Volume per atom and band gap of crystals of space group C2

For 8 crystals of space group C2 the table gives volume per atom and band gap. The numbers were calculated with rSCAN, run in VASP.

```json
[
  {"crystal": "TaNb3N4", "volume per atom (Å³)": 10.985, "band gap (eV)": 0.52},
  {"crystal": "ZrSi3Ge2N8", "volume per atom (Å³)": 10.994, "band gap (eV)": 2.38},
  {"crystal": "HfSi3Ge2N8", "volume per atom (Å³)": 10.905, "band gap (eV)": 2.51},
  {"crystal": "SnSiO4", "volume per atom (Å³)": 17.610, "band gap (eV)": 3.21},
  {"crystal": "Ge2SnO6", "volume per atom (Å³)": 14.660, "band gap (eV)": 3.26},
  {"crystal": "Si2SnO6", "volume per atom (Å³)": 13.973, "band gap (eV)": 4.07},
  {"crystal": "Hf2SnO6", "volume per atom (Å³)": 23.003, "band gap (eV)": 4.24},
  {"crystal": "SiO2", "volume per atom (Å³)": 17.006, "band gap (eV)": 6.51}
]
```

SiO2 has the largest band gap in the table, 6.51 eV, while TaNb3N4 has the smallest, 0.52 eV. Crystals with a larger volume per atom tend to have a larger band gap as well, though not in every case. Compare SnSiO4 and Si2SnO6. The volume per atom of SnSiO4 is larger (17.610 Å³ against 13.973 Å³), but its band gap is smaller (3.21 eV against 4.07 eV).